For this exercise, the formation energy, volume per atom and net spin moment per atom outside the frozen 4f shells of 9 crystals that contain praseodymium were calculated with PBE+U, using VASP, and collected in the table below. Unlike the other columns, the mean atomic mass was not calculated but taken from the chemical formula.

```
crystal,structure,mean atomic mass (u),formation energy (eV/atom),volume per atom (Å³),"net moment per atom, without frozen 4f (μB)"
Li2Pr2Cr3O10,C2/m,35.98,-2.60,11.1,0.353
CaPrCr2O6,Pmn2_1,38.10,-2.86,11.6,0.500
Sr2PrMn3O9,C2/c,41.66,-2.65,11.8,0.667
PrNbCrO6,C2,42.42,-2.97,13.1,0.222
SrPr2CoO5,I4/mcm,56.49,-3.01,14.8,0.000
Pr3GdCo8P8,P4/mmm,64.96,-0.98,15.2,0.655
SrPr2MnO5,I4/mcm,56.04,-3.12,15.2,0.000
PrGdIr2Si2,P2_1/c,123.13,-0.94,20.1,1.195
PrGd2Cu2,R-3,116.50,-0.10,25.5,3.203
```

Crystals with a higher formation energy mostly had a larger net spin moment per atom outside the frozen 4f shells as well, though the tendency was not strict. For Li2Pr2Cr3O10 compared with CaPrCr2O6, the tendency was reversed. The formation energy was −2.60 eV/atom against −2.86 eV/atom, while the net spin moment per atom outside the frozen 4f shells was 0.353 μB against 0.500 μB, so Li2Pr2Cr3O10 had the higher formation energy and still the smaller net spin moment per atom outside the frozen 4f shells. At one end of the range stood PrGd2Cu2, with a formation energy of −0.10 eV/atom, the highest formation energy in the table. At the other end stood SrPr2MnO5, with −3.12 eV/atom. For the 6 entries that contain oxygen, the mean formation energy came to −2.87 eV/atom, whereas the other entries gave −0.67 eV/atom.